Below are the formation energy and lattice parameter a of 12 crystals of space group P-31m. Every value was computed with PET-OMat-S+D3(BJ) using UPET.

| crystal | formation energy (eV/atom) | a (Å) |
|---|---|---|
| AsI3 | -0.524 | 7.060 |
| SbI3 | -0.671 | 7.363 |
| ZrPt2S6 | -0.764 | 6.001 |
| BiI3 | -0.783 | 7.499 |
| MgSn2I3Br3 | -1.079 | 7.384 |
| Zr2PtS6 | -1.177 | 6.121 |
| MgSn2Br6 | -1.231 | 7.163 |
| Zr2HfSe6 | -1.345 | 6.473 |
| Sc6GaIn2N9 | -1.382 | 5.543 |
| Sc6Ga2InN9 | -1.417 | 5.490 |
| ScI3 | -1.593 | 7.117 |
| YI3 | -1.763 | 7.443 |

Across these crystals, the lattice parameter a and the formation energy do not appear to be related in any obvious way. Bear in mind that such calculations cannot tell us whether each of these crystals can be made, and some exist only on paper.